Calculated band gap, effective electron mass and formation energy of crystals that contain lithium

For 12 crystals that contain lithium, the band gap, effective electron mass and formation energy given below were calculated with PBE in VASP 6.6.1.

```
crystal,band gap (eV),electron mass (mₑ),formation energy (eV/atom)
NaLi3Nb4O12 (R3),3.94,2.34,-2.580
Li2AlInW4O16 (C2),2.91,2.45,-2.205
Li2MgC2O6 (R-3),4.56,1.58,-1.982
LiYTeO (P3m1),0.32,0.90,-1.877
Li2GaInO4 (P-6m2),2.01,0.31,-1.680
LiGe2BiO6 (P4/mmm),0.52,0.21,-1.422
LiInTl2Cl6 (P-3m1),3.56,0.90,-1.248
LiAgCl2 (P4/mmm),1.36,0.31,-1.111
Li4AgI5 (R-3m),2.63,0.64,-1.088
Na2Li2Se3S (P3m1),0.48,0.28,-0.822
LiSbTe2 (R3m),0.38,0.36,-0.346
Rb2LiAu3 (P-3m1),0.30,0.44,-0.346
```

At the top of the band gap scale stands Li2MgC2O6 with 4.56 eV, at the bottom Rb2LiAu3 with 0.30 eV. Crystals with a larger band gap tend to have a lower formation energy. One departure from this trend concerns Li4AgI5 and LiYTeO. Although the band gap of Li4AgI5 is larger (2.63 eV versus 0.32 eV), its formation energy is higher (−1.088 eV/atom versus −1.877 eV/atom). Band gaps calculated with PBE are usually smaller than measured ones.